**Table of ionisation energy, electron affinity and minimum direct gap for films that contain sulfur**

This table collects ionisation energy, electron affinity and minimum direct gap for 8 films that contain sulfur, all obtained from PBEsol calculations in PySCF 2.15.1. The geometries used here come from an earlier relaxation with r2SCAN.

```
crystal            crystal structure    film  ionisation energy (eV)  electron affinity (eV)  minimum direct gap (eV)
Li2S(110)               antifluorite  10.1 Å                     5.6                   2.077                      3.6
ZnPbS2(11-20)                    R3m   3.9 Å                     5.3                   3.335                      2.0
Cd3Se2S(010)                  Cmc2_1   3.7 Å                     5.7                   3.807                      1.9
KInS2(11-20)                    R-3m   5.9 Å                     4.4                   2.839                      1.6
SnPb4Se3S2(11-20)               R-3m   8.5 Å                     4.4                   3.531                      0.9
Cd2SeS(10-10)                 P6_3mc  11.0 Å                     5.6                   4.717                      0.9
Zr2HfS6(0001)                  P-3m1   8.7 Å                     5.6                   4.902                      0.7
PtS(101)                    P4_2/mmc  12.1 Å                     5.3                   4.977                      0.4
```

The extremes of minimum direct gap are 3.6 eV for Li2S(110) and 0.4 eV for PtS(101). Most crystals with a larger electron affinity show a smaller minimum direct gap. ZnPbS2(11-20) departs from the tendency relative to KInS2(11-20): a larger electron affinity (3.335 eV against 2.839 eV) with a larger minimum direct gap (2.0 eV against 1.6 eV).